# Crystals of space group P4/mmm: density and mean nearest-neighbour distance

Below are 19 crystals of space group P4/mmm with their density and mean nearest-neighbour distance. The values come from calculations with MACE-MPA-0+D3(BJ), run in MACE 0.3.16. The mean atomic mass comes from the formula, not from the calculations.

```
crystal        density (g/cm³)  mean atomic mass (u)  mean nearest-neighbour distance (Å)
Cs2BrCl                   4.21                    95                                 3.66
CsRbPb2Br6                4.43                   111                                 3.20
La2AsN                    6.42                    92                                 2.87
Ba2ZrPbO6                 7.11                    67                                 2.29
Ba2HfPbO6                 8.20                    76                                 2.27
Ba2SnPbO6                 7.57                    70                                 2.27
ZrHfPb2O6                 8.99                    78                                 2.24
BaSrZrSnO6                6.10                    53                                 2.24
CaHf2PbO6                 8.38                    70                                 2.22
Ba2TiPbO6                 7.22                    63                                 2.20
SrCaSn2O6                 5.70                    46                                 2.19
Sc5GaN6                   4.77                    32                                 2.18
SrTi2PbO6                 6.63                    49                                 2.13
BaSr2Ti4PbO12             6.09                    45                                 2.13
SrCaTi2O6                 4.50                    32                                 2.11
Ca2TiGeO6                 4.45                    30                                 2.04
LuAl2BiO6                 8.68                    53                                 2.00
La2ZnSiO6                 6.87                    47                                 1.99
MgHfAl2O6                 6.15                    35                                 1.95
```

Crystals with a higher mean atomic mass mostly have a larger mean nearest-neighbour distance. LuAl2BiO6 is an exception. Its mean atomic mass is higher than that of Sc5GaN6 (53 u against 32 u). But its mean nearest-neighbour distance is smaller: 2.00 Å against 2.18 Å. Consider Ba2TiPbO6 2.20 Å, Ba2ZrPbO6 2.29 Å, Ba2HfPbO6 2.27 Å. One element goes down a group from each crystal to the next. The mean nearest-neighbour distance does not change in one direction.